### Crystals that contain tin, with mean nearest-neighbour distance and density

We calculated the mean nearest-neighbour distance and density of 20 crystals that contain tin with PET-OMat-S, using UPET. The table collects the results. Unlike the other columns, the mean atomic mass is taken from the formula alone.

| crystal | mean nearest-neighbour distance (Å) | density (g/cm³) | mean atomic mass (u) |
|---|---|---|---|
| Si3Sn2C3 (Pm) | 1.9429 | 4.260 | 44.7 |
| Na6WSnO8 (P2) | 2.1164 | 4.606 | 35.5 |
| Ge3Sn4C (Amm2) | 2.4634 | 5.560 | 88.1 |
| Si4Ge6SnPb (Cm) | 2.4647 | 4.911 | 72.8 |
| ZrSnSe2S2 (C2) | 2.4709 | 3.583 | 72.0 |
| Si4GeSn3 (Cm) | 2.4801 | 4.290 | 67.6 |
| Nb3V3GeSn (Pmm2) | 2.5245 | 7.841 | 77.9 |
| Ag2HgSnSe2S2 (Fmm2) | 2.5426 | 5.780 | 94.6 |
| GeSnTeS (Cm) | 2.6589 | 5.333 | 87.8 |
| MgSnSeS (Pmm2) | 2.6690 | 4.285 | 63.5 |
| Mn3Rh3Sn2 (P4mm) | 2.6749 | 9.519 | 88.9 |
| ZrFe2Sn (Heusler) | 2.7018 | 8.794 | 80.4 |
| FeIr3Sn4 (R3) | 2.7119 | 13.147 | 138.4 |
| FeSn (CsCl type) | 2.7167 | 9.390 | 87.3 |
| CuSn (R-3m) | 2.7592 | 7.906 | 91.1 |
| Cu2AuSn (F-43m) | 2.7788 | 11.128 | 110.7 |
| NiAg2Sn (Heusler) | 2.8237 | 9.417 | 98.3 |
| Al3AgSn (Cm) | 2.8392 | 5.307 | 61.5 |
| Pt3Sn (P6_3/mmc) | 2.8492 | 17.478 | 176.0 |
| Ag5AuSn6 (P-3m1) | 2.8700 | 8.286 | 120.7 |

The mean nearest-neighbour distance ranges from 1.9429 Å for Si3Sn2C3 up to 2.8700 Å for Ag5AuSn6. Crystals with a higher density mostly have a larger mean nearest-neighbour distance too. Al3AgSn and Mn3Rh3Sn2 are one counterexample. The density of Mn3Rh3Sn2 (9.519 g/cm³) is higher than that of Al3AgSn (5.307 g/cm³), but the mean nearest-neighbour distance of Mn3Rh3Sn2 (2.6749 Å) is smaller than that of Al3AgSn (2.8392 Å). The density of Si3Sn2C3 is 4.260 g/cm³, that of MgSnSeS 4.285 g/cm³, close to each other. Yet the mean nearest-neighbour distance is 1.9429 Å for Si3Sn2C3 and 2.6690 Å for MgSnSeS.